The following 10 silicon-doped crystals that contain oxygen were calculated with PBE in CP2K, and the table reports their substitution energy and maximum gap near the Fermi level.

```
crystal    crystal structure                      defect  substitution energy (eV)  max. gap near the Fermi level (eV)
ZrO2                  P2_1/c  Si-doped, cell of 24 atoms                       4.0                               3.868
ZrHf3O8                 Pmm2  Si-doped, cell of 24 atoms                       3.6                               3.906
ZrHfO4                 P-4m2  Si-doped, cell of 24 atoms                       3.1                               3.806
Ti4SN4O                   Cm  Si-doped, cell of 30 atoms                       2.0                               0.384
AlInO3                    Cm  Si-doped, cell of 30 atoms                       1.9                               1.199
ZrHf2TiO8                I-4  Si-doped, cell of 48 atoms                       1.3                               3.325
LaGaO3                  R-3c  Si-doped, cell of 30 atoms                      -0.1                               2.845
AlGa3O6                   Cm  Si-doped, cell of 30 atoms                      -0.7                               2.351
In2CdO4               spinel  Si-doped, cell of 28 atoms                      -2.1                               0.699
SnO2                P4_2/mnm  Si-doped, cell of 24 atoms                      -2.1                               0.679
```

Crystals with a higher substitution energy tend to have a larger maximum gap near the Fermi level as well, although the trend is not without exceptions. One departure concerns Si-doped Ti4SN4O and Si-doped AlGa3O6. The substitution energy is 2.0 eV for Si-doped Ti4SN4O and -0.7 eV for Si-doped AlGa3O6, while the maximum gap near the Fermi level is 0.384 eV and 2.351 eV respectively, so the maximum gap near the Fermi level of Si-doped Ti4SN4O is smaller despite the higher substitution energy. Another exception concerns Si-doped AlInO3 and Si-doped LaGaO3. Although the substitution energy of Si-doped AlInO3 (1.9 eV) is higher than that of Si-doped LaGaO3 (-0.1 eV), the maximum gap near the Fermi level of Si-doped AlInO3 (1.199 eV) is smaller than that of Si-doped LaGaO3 (2.845 eV). Splitting the table by whether the crystals contain zirconium gives mean maximum gaps near the Fermi level of 3.726 eV for those 4 and 1.360 eV for the rest.